Here are 11 crystals that contain silicon. The columns show minimum direct gaps. These are calculated values. The method is MGGAC, and the program is VASP. These calculations used fixed structures. They had been relaxed earlier with r2SCAN. One column is not computed: the mean atomic mass. It is taken from the formula.

| crystal | structure | mean atomic mass (u) | minimum direct gap (eV) |
|---|---|---|---|
| Si7Ge | P-4m2 | 33.65 | 1.3 |
| Si3P4 | P-43m | 29.74 | 1.1 |
| HfZn2SiO6 | R3 | 43.33 | 4.4 |
| ZnAg2SiS4 | Pmn2_1 | 54.68 | 2.3 |
| ZnSiN2 | R-3m | 30.37 | 3.9 |
| Si7C | P-4m2 | 26.08 | 0.3 |
| Li2ZnSiS4 | Pmn2_1 | 29.45 | 4.1 |
| ZnCu2SiS4 | Pmn2_1 | 43.60 | 2.2 |
| HfSiO4 | I4_1/amd | 45.10 | 6.5 |
| SiC | P6_3mc | 20.05 | 3.9 |
| SiC | zinc blende | 20.05 | 5.4 |

The top value of the minimum direct gap belongs to HfSiO4: 6.5 eV. The bottom value belongs to Si7C: 0.3 eV. Sort the crystals by minimum direct gap. The mean atomic mass then shows no clear order.